The table lists the mean nearest-neighbour distance and ionisation energy of 10 films that contain fluorine, calculated with PBE in the unnamed plane-wave code.

```
crystal	crystal structure	film	mean nearest-neighbour distance (Å)	ionisation energy (eV)
Au4N3F3(100)	C2	13.4 Å	2.0042	5.841
Cs2TlMoF6(110)	Fm-3m	10.1 Å	2.3196	3.051
CaClF(11-20)	P6_3/mmc	3.9 Å	2.3869	8.061
KYF4(11-20)	–	8 Å, K at the surface	2.2628	7.629
CaIF(11-20)	P6_3/mmc	11.0 Å	2.4738	5.839
Cs2YAgF6(110)	Fm-3m	6.6 Å	2.3470	6.009
RbTlSnF6(11-20)	P3m1	12.4 Å	2.1828	7.811
SrClF(100)	P4/nmm	8.3 Å	2.6029	6.622
BaCdPF(100)	P4/nmm	8.7 Å	2.5827	3.687
CdF2(111)	fluorite	12.7 Å	2.3737	8.271
```

No clear relation between the mean nearest-neighbour distance and the ionisation energy was found in this table. The largest mean nearest-neighbour distance in the set belonged to SrClF(100), at 2.6029 Å, while Au4N3F3(100) had the smallest mean nearest-neighbour distance, at 2.0042 Å. Although the mean nearest-neighbour distance of SrClF(100) (2.6029 Å) was close to that of BaCdPF(100) (2.5827 Å), the ionisation energy differed markedly, at 6.622 eV against 3.687 eV.